**Volumes per atom of crystals of two elements**

This table holds the volumes per atom of 12 crystals of two elements. The numbers come from PBEsol calculations run in GPAW. The mean atomic mass is not a calculated result. It follows from the formula.

```
crystal  structure  mean atomic mass (u)  volume per atom (Å³)
SiO2        P6_422                  20.0                 14.01
SiO2        rutile                  20.0                  7.95
SiC       wurtzite                  20.0                 10.40
TiB2        P6/mmm                  23.2                  8.24
TiSi          Cmmm                  38.0                 14.11
GaN         P6_3mc                  41.9                 11.56
Mo3Si        Pm-3n                  79.0                 14.40
TaS2      P6_3/mmc                  81.7                 18.83
Nb3Ru        Fm-3m                  94.9                 16.19
CdSe      wurtzite                  95.7                 28.01
SbAs           R3m                  98.3                 24.96
PbTe     CsCl type                 167.4                 29.77
```

As a rule, a larger volume per atom comes with a higher mean atomic mass. There may be exceptions. Not all crystals follow it. SiO2 (P6_422) has a larger volume per atom than TiB2, 14.01 Å³ versus 8.24 Å³. Its mean atomic mass, however, is lower: 20.0 u versus 23.2 u.